The shear modulus, volume per atom and Debye temperature of crystals that contain molybdenum

Here we compare 16 crystals that contain molybdenum. For each, the table gives the shear modulus, volume per atom and Debye temperature. These were calculated with EAM, using LAMMPS 22 Jul 2025.

| crystal | shear modulus (GPa) | volume per atom (Å³) | elastic Debye temperature (K) |
|---|---|---|---|
| WMo3 (P2/m) | 132.55 | 15.75 | 433.2 |
| ZrTaMo (Cmmm) | 65.70 | 18.33 | 308.2 |
| Pt5Mo (P-62m) | 49.58 | 15.36 | 217.4 |
| TaWMo2 (Heusler) | 112.06 | 16.27 | 369.0 |
| TaWMo2 (P2/m) | 115.14 | 16.22 | 373.8 |
| Ta2Mo3 (R-3m) | 98.07 | 16.50 | 358.4 |
| W3Mo (Fm-3m) | 147.35 | 15.89 | 389.6 |
| W6Mo (R-3) | 154.24 | 15.86 | 387.3 |
| Ta5Mo3 (R32) | 82.13 | 17.35 | 309.4 |
| TaWMo3 (Cm) | 117.01 | 16.09 | 388.6 |
| Au5Mo (P-3m1) | 25.37 | 17.28 | 158.3 |
| CuPtMo2 (Pmm2) | 20.04 | 15.13 | 174.1 |
| FeMo3 (R-3m) | 105.81 | 14.67 | 447.1 |
| AuMo2 (P-3m1) | 78.72 | 16.49 | 322.2 |
| TaW6Mo (P2/m) | 139.54 | 16.08 | 368.3 |
| AgPtMo2 (Pmm2) | 31.93 | 16.68 | 212.2 |

Crystals with a higher shear modulus mostly have a higher Debye temperature as well. This is a tendency, not a strict rule. Compare TaW6Mo with FeMo3. The shear modulus of TaW6Mo is higher, 139.54 GPa against 105.81 GPa. But the Debye temperature of TaW6Mo is lower, 368.3 K against 447.1 K. The shear modulus is highest for W6Mo (154.24 GPa). It is lowest for CuPtMo2 (20.04 GPa). The mean shear modulus is 33.85 GPa for the 3 crystals that contain platinum. It is 105.67 GPa for the others.